### Mean nearest-neighbour distance and surface energy of films with (10-10) faces: calculated values

Calculations with PBEsol in SIESTA 5.4.2 gave the mean nearest-neighbour distance and surface energy for 10 films with (10-10) faces, which are tabulated below.

\begin{tabular}{lrrrr}
\hline
crystal & crystal structure & film & mean nearest-neighbour distance (Å) & surface energy (J/m²) \\
\hline
Al2In(10-10) & CdI2 type & 15.9 Å & 2.84 & 0.438 \\
CuSe(10-10) & NiAs type & 13.4 Å & 2.55 & 0.720 \\
Rb2LiRhCl6(10-10) & P-3m1 & 6.0 Å & 2.54 & 0.175 \\
CoCuSn2(10-10) & P-3m1 & 3.4 Å & 2.52 & 1.358 \\
SrLi4P2(10-10) & R-3m & 3.7 Å & 2.46 & 0.984 \\
GaAs(10-10) & wurtzite & 6.9 Å & 2.43 & 0.601 \\
AlP(10-10) & wurtzite & 10.1 Å & 2.34 & 0.902 \\
MgCd2O3(10-10) & P-3m1 & 8.4 Å & 2.13 & 2.187 \\
InN(10-10) & wurtzite & 9.3 Å & 2.11 & 1.342 \\
SiC(10-10) & NiAs type & 9.9 Å & 2.00 & 3.483 \\
\hline
\end{tabular}

In general, a larger mean nearest-neighbour distance went together with a lower surface energy, although not in every case. One deviation concerned CoCuSn2(10-10) and AlP(10-10). Although CoCuSn2(10-10) had the larger mean nearest-neighbour distance, with 2.52 Å against 2.34 Å, its surface energy (1.358 J/m²) was higher than that of AlP(10-10) (0.902 J/m²). The extremes of the surface energy were 3.483 J/m² for SiC(10-10) and 0.175 J/m² for Rb2LiRhCl6(10-10).